The table lists 6 crystals with the cubic Laves structure that contain gold with their density and lattice parameter a. All values were calculated with PBE in VASP 6.6.1.

```
crystal	density (g/cm³)	a (Å)
Ag2Au	12.16	7.67
Au2Ge	12.84	7.84
Cu2Au	12.86	6.94
AuRh2	13.89	7.28
Au2Pb	14.98	8.11
Au2Ir	18.20	7.54
```

The lattice parameter a ranges from 6.94 Å for Cu2Au to 8.11 Å for Au2Pb. We see no clear link between the density and the lattice parameter a in these data.